Calculated density, volume per atom and formation energy of crystals of space group P3m1

I run HSE06 calculations in the unnamed plane-wave code for 9 crystals of space group P3m1, and the table shows the resulting density, volume per atom and formation energy. The mean atomic mass is not a calculated result. It follows from the formula alone.

```
crystal    density (g/cm³)  volume per atom (Å³)  mean atomic mass (u)  formation energy (eV/atom)
MgHgTe2               5.76                 34.58                120.02                     -0.6522
LaZnAuBi2             9.09                 29.92                163.84                     -0.5518
LaZnAuSb2             7.67                 27.92                128.96                     -0.7122
LaZnAuAs2             8.06                 22.69                110.22                     -0.8344
AlIn3P3N              4.59                 21.63                 59.80                     -0.2014
Ti2Ta2CN             10.27                 13.04                 80.61                     -1.0025
HfZnN2                9.33                 12.10                 67.97                     -1.0570
ZrHfNb2N4             9.61                 11.05                 63.94                     -1.4843
Nb3VCN3               7.76                 10.26                 47.96                     -1.0004
```

The mean atomic mass and the volume per atom mostly go together. A higher mean atomic mass usually comes with a larger volume per atom. HfZnN2 and AlIn3P3N go against this: HfZnN2 has the higher mean atomic mass (67.97 u against 59.80 u), yet its volume per atom is smaller, 12.10 Å³ against 21.63 Å³. Take LaZnAuAs2 22.69 Å³, LaZnAuSb2 27.92 Å³, LaZnAuBi2 29.92 Å³: one element moves down its group, and each step raises the volume per atom.